**Results for crystals that contain silicon: minimum optical phonon frequency and band gap**

Below are the minimum optical phonon frequency and band gap of 10 crystals that contain silicon. None of these values is measured: each was calculated with PBE+D3(BJ), using CP2K.

```
crystal   structure  min. optical phonon at Γ (cm⁻¹)  band gap (eV)
Si4GeC3       P-43m                           204.16          0.000
SiGeSn2       P-4m2                            52.93          0.000
Si3C            R3m                           145.27          0.000
CaIn2Si2       P4mm                            36.65          0.000
SrSi2        P6/mmm                           -87.73          0.000
Ca2Si          Pnma                            96.91          0.204
SiC            Pnnm                           200.82          0.353
Ba3Si2     P4_32_12                            34.48          0.402
CdSiAs2       I-42d                            40.06          0.578
SiS2       P4_2/nmc                            51.68          1.440
```

Knowing the band gap of a crystal in this table tells us little about its minimum optical phonon frequency.

In the table of phonon frequencies, a negative value is the usual way of writing an imaginary frequency. An imaginary frequency means that the structure is not stable in this form.